## A look at effective hole mass and band gap in crystals that contain oxygen

For 6 crystals that contain oxygen, the effective hole mass and band gap shown below come from calculations with PW91, run in FLEUR. The atoms sit where a prior relaxation with PBE placed them. No calculation was needed for the mean atomic mass, which the formula determines.

| crystal | structure | hole mass (mₑ) | band gap (eV) | mean atomic mass (u) |
|---|---|---|---|---|
| LuNbO4 | P-4m2 | 1.54 | 1.43 | 55.3 |
| SrO | rock salt | 0.90 | 3.33 | 51.8 |
| SiSn3O8 | R-3 | 2.95 | 0.99 | 42.7 |
| LuSc2AlO6 | R3 | 1.98 | 4.37 | 38.8 |
| ScNbO4 | P-4m2 | 1.42 | 1.91 | 33.6 |
| MgO | rock salt | 0.86 | 4.49 | 20.2 |

MgO tops the list for band gap with 4.49 eV, while SiSn3O8 comes last with 0.99 eV. By and large, the larger the effective hole mass, the smaller the band gap. LuSc2AlO6 and ScNbO4 go against this tendency. LuSc2AlO6 has the larger effective hole mass (1.98 mₑ against 1.42 mₑ), yet its band gap is larger than that of ScNbO4: 4.37 eV compared with 1.91 eV.